Table of minimum direct gaps for crystals that contain hafnium

The following minimum direct gaps of 17 crystals that contain hafnium come from calculations I ran in VASP with PBEsol+U. Before these calculations, I relaxed all structures with PBE. Note on the table: the mean atomic mass is taken from the formula and is not a calculated quantity.

| crystal | structure | minimum direct gap (eV) | mean atomic mass (u) |
|---|---|---|---|
| Mg2HfTiO6 | P4/mmm | 1.0 | 37.10 |
| HfSn3O8 | P2/m | 1.3 | 55.22 |
| HfCd2SnO6 | R3 | 1.7 | 61.80 |
| HfSnO4 | I4_1md | 1.9 | 60.20 |
| HfTi3O8 | P2/m | 2.3 | 37.51 |
| Zr2HfSnO8 | Pmm2 | 2.4 | 50.64 |
| Zr2HfTiO8 | Pmm2 | 2.7 | 44.73 |
| BaSrHfSnO6 | Pmmm | 3.2 | 61.81 |
| ZrHfTi2O8 | Pm | 3.2 | 41.12 |
| NaLaHf2O6 | Cmmm | 3.3 | 61.49 |
| BaSrZrHfO6 | Pmmm | 3.4 | 59.07 |
| BaSrHf2O6 | Pmm2 | 3.6 | 67.79 |
| ZrHfO4 | I4_1md | 3.6 | 55.62 |
| ZrHfTi2O8 | I-4 | 3.7 | 41.12 |
| ZrHfGe2O8 | I-4 | 4.0 | 45.25 |
| HfSe2O6 | P2_1/c | 4.1 | 48.05 |
| HfSiO4 | C2 | 4.8 | 45.10 |

Of all entries, HfSiO4 shows the largest minimum direct gap (4.8 eV) and Mg2HfTiO6 the smallest (1.0 eV). I see no clear relation between mean atomic mass and minimum direct gap in this table. Averaged over the 5 crystals that contain tin, the minimum direct gap is 2.1 eV. For the rest it is 3.3 eV.